### Computed c-axis lattice thermal conductivity at 300 K, mean nearest-neighbour distance and phonon-limited electron mobility at 300 K for crystals of space group P-4m2

Listed below are the c-axis lattice thermal conductivity at 300 K, mean nearest-neighbour distance and phonon-limited electron mobility at 300 K of 9 crystals of space group P-4m2, as calculated with PBEsol in Quantum ESPRESSO. The mobility also draws on other calculations: HSE06 bands from VASP, and GGA electron–phonon couplings from Quantum ESPRESSO.

<table>
<tr><th>crystal</th><th>c-axis lattice thermal conductivity at 300 K (W/(m K))</th><th>mean nearest-neighbour distance (Å)</th><th>electron mobility at 300 K (cm²/(V s))</th></tr>
<tr><td>Mg2TeS</td><td>7.1</td><td>2.557</td><td>215</td></tr>
<tr><td>AlInP2</td><td>27.6</td><td>2.420</td><td>308</td></tr>
<tr><td>Cd2SeS</td><td>9.4</td><td>2.561</td><td>539</td></tr>
<tr><td>ScInN2</td><td>37.4</td><td>2.107</td><td>597</td></tr>
<tr><td>ScGaN2</td><td>33.1</td><td>2.005</td><td>607</td></tr>
<tr><td>Al2AsP</td><td>47.7</td><td>2.406</td><td>637</td></tr>
<tr><td>Cd2TeS</td><td>3.6</td><td>2.621</td><td>675</td></tr>
<tr><td>ZnCdSe2</td><td>6.8</td><td>2.500</td><td>746</td></tr>
<tr><td>AlInAs2</td><td>16.4</td><td>2.510</td><td>3040</td></tr>
</table>

The highest phonon-limited electron mobility at 300 K in the table is found for AlInAs2 (3040 cm²/(V s)), and the lowest phonon-limited electron mobility at 300 K for Mg2TeS (215 cm²/(V s)). When the crystals are compared by c-axis lattice thermal conductivity at 300 K, no consistent pattern in the phonon-limited electron mobility at 300 K emerges.